Using UPET with PET-OMat-S, I obtained density, formation energy and mean nearest-neighbour distance for 19 crystals that contain phosphorus. These are listed in the table.

```json
[
  {"crystal": "Cr2P (I4_1/amd)", "density (g/cm³)": 5.94, "formation energy (eV/atom)": 0.220, "mean nearest-neighbour distance (Å)": 2.324},
  {"crystal": "CoW4P (P4/mcc)", "density (g/cm³)": 16.07, "formation energy (eV/atom)": -0.040, "mean nearest-neighbour distance (Å)": 2.497},
  {"crystal": "GaInBP3 (Imm2)", "density (g/cm³)": 4.20, "formation energy (eV/atom)": -0.084, "mean nearest-neighbour distance (Å)": 2.252},
  {"crystal": "ZnPtP2 (R3m)", "density (g/cm³)": 6.78, "formation energy (eV/atom)": -0.156, "mean nearest-neighbour distance (Å)": 2.318},
  {"crystal": "AlIn2P2N (P3m1)", "density (g/cm³)": 4.39, "formation energy (eV/atom)": -0.168, "mean nearest-neighbour distance (Å)": 2.301},
  {"crystal": "CuPN2 (I-42d)", "density (g/cm³)": 5.21, "formation energy (eV/atom)": -0.196, "mean nearest-neighbour distance (Å)": 1.773},
  {"crystal": "Ga2In4As5P (C2)", "density (g/cm³)": 5.13, "formation energy (eV/atom)": -0.251, "mean nearest-neighbour distance (Å)": 2.562},
  {"crystal": "Ga3In3As5P (Pmm2)", "density (g/cm³)": 5.08, "formation energy (eV/atom)": -0.268, "mean nearest-neighbour distance (Å)": 2.522},
  {"crystal": "CoP (WC type)", "density (g/cm³)": 6.17, "formation energy (eV/atom)": -0.345, "mean nearest-neighbour distance (Å)": 2.299},
  {"crystal": "Mn3Pd3AsP2 (P-6)", "density (g/cm³)": 7.79, "formation energy (eV/atom)": -0.351, "mean nearest-neighbour distance (Å)": 2.443},
  {"crystal": "Co2ReWP2 (Pmn2_1)", "density (g/cm³)": 12.59, "formation energy (eV/atom)": -0.405, "mean nearest-neighbour distance (Å)": 2.233},
  {"crystal": "Al2GaP2N (P3m1)", "density (g/cm³)": 3.13, "formation energy (eV/atom)": -0.441, "mean nearest-neighbour distance (Å)": 2.155},
  {"crystal": "AlGa7P8 (P-4m2)", "density (g/cm³)": 3.79, "formation energy (eV/atom)": -0.447, "mean nearest-neighbour distance (Å)": 2.383},
  {"crystal": "Al3Ga2As2P3 (Cm)", "density (g/cm³)": 3.51, "formation energy (eV/atom)": -0.486, "mean nearest-neighbour distance (Å)": 2.402},
  {"crystal": "Fe3CoNi2P3 (Amm2)", "density (g/cm³)": 7.32, "formation energy (eV/atom)": -0.495, "mean nearest-neighbour distance (Å)": 2.214},
  {"crystal": "MoP (I4_1md)", "density (g/cm³)": 7.25, "formation energy (eV/atom)": -0.639, "mean nearest-neighbour distance (Å)": 2.459},
  {"crystal": "TaWMo2P4 (Amm2)", "density (g/cm³)": 9.49, "formation energy (eV/atom)": -0.657, "mean nearest-neighbour distance (Å)": 2.470},
  {"crystal": "TaWMo2P4 (Pmm2)", "density (g/cm³)": 9.48, "formation energy (eV/atom)": -0.662, "mean nearest-neighbour distance (Å)": 2.475},
  {"crystal": "LuScBiP (P2/m)", "density (g/cm³)": 7.97, "formation energy (eV/atom)": -1.066, "mean nearest-neighbour distance (Å)": 2.798}
]
```

I find the highest formation energy for Cr2P (0.220 eV/atom) and the lowest for LuScBiP (-1.066 eV/atom). Comparing the mean nearest-neighbour distance with the formation energy, I find no consistent pattern. These calculations do not show whether all of these crystals can be made, and some of them exist only on paper.